**Crystals of space group P-6m2: band gap and bulk modulus**

Shown below are 11 crystals of space group P-6m2 with their band gap and bulk modulus. All values were calculated with optB88-vdW using CP2K.

```
crystal    band gap (eV)  bulk modulus (GPa)
Ca2AsBr             1.02                  33
WMoSe4              0.93                  47
WMo3Te8             0.76                  37
WMoTe2Se2           0.59                  42
GaInSe2             0.24                  29
ReWSe2S2            0.00                  49
TaReS4              0.00                  59
NbWMo2S8            0.00                  61
ZrWTe2S2            0.00                  42
NbMoN2              0.00                 324
HfVN2               0.00                 273
```

On the whole, the crystals whose bulk modulus is higher are those whose band gap is smaller. WMoSe4 and GaInSe2 go against this tendency. The bulk modulus of WMoSe4 is higher (47 GPa against 29 GPa), while its band gap is larger: 0.93 eV against 0.24 eV. Of the crystals listed, 6 contain tungsten. Their mean bulk modulus is 46 GPa, while that of the others is 144 GPa. The bulk modulus ranges from 29 GPa for GaInSe2 to 324 GPa for NbMoN2.